### Band gap and electron affinity of films that contain cadmium

Using VASP at the LAK level, we obtained the band gap and electron affinity of 15 films that contain cadmium, as listed below. All calculations were performed on structures relaxed beforehand with PBEsol.

| crystal | crystal structure | film | band gap (eV) | electron affinity (eV) |
|---|---|---|---|---|
| MgZnCd3Te5(11-20) | R3m | 4.5 Å | 2.55 | 3.1 |
| MgZn2CdTe4(010) | Cm | 11.0 Å | 2.36 | 3.2 |
| CdHgTeSe(11-20) | – | 9 Å, Se at the surface | 1.06 | 4.5 |
| CdHgS2(11-20) | R3m | 8.3 Å | 1.64 | 4.5 |
| HgCdTe2(11-20) | R3m | 4.6 Å | 1.82 | 3.4 |
| MgCd4Te2Se3(11-20) | R3m | 6.6 Å | 2.11 | 3.6 |
| CdPbTeSe(11-20) | P3m1 | 4.6 Å | 2.22 | 3.1 |
| CdSnO3(001) | C2/m | 7.0 Å | 1.76 | 6.3 |
| Cd2SeS(11-20) | P3m1 | 6.3 Å | 2.44 | 3.8 |
| Cd2Hg3Te4Se(100) | Imm2 | 9.1 Å | 1.21 | 4.0 |
| ZnCdTeSe(11-20) | P3m1 | 6.4 Å | 2.30 | 3.4 |
| Mg2ZnCdS4(11-20) | R-3m | 3.7 Å | 3.20 | 3.5 |
| Sr3Cd2S5(001) | – | 15 Å, Cd at the surface | 1.13 | 5.2 |
| CdHgTeS(11-20) | – | 9 Å, S at the surface | 0.90 | 4.7 |
| Cd5Te2SeS2(11-20) | R3m | 6.5 Å | 1.99 | 3.8 |

Averaged over the 10 crystals that contain tellurium, the electron affinity is 3.7 eV. The remaining ones average 4.7 eV. Crystals with a larger band gap tend to have a smaller electron affinity. Exceptions do occur. Mg2ZnCdS4(11-20) has a larger band gap than CdPbTeSe(11-20) (3.20 eV against 2.22 eV), yet its electron affinity is larger (3.5 eV against 3.1 eV). A further exception is Cd2SeS(11-20) compared with HgCdTe2(11-20): its band gap is larger (2.44 eV against 1.82 eV), yet its electron affinity is larger (3.8 eV against 3.4 eV).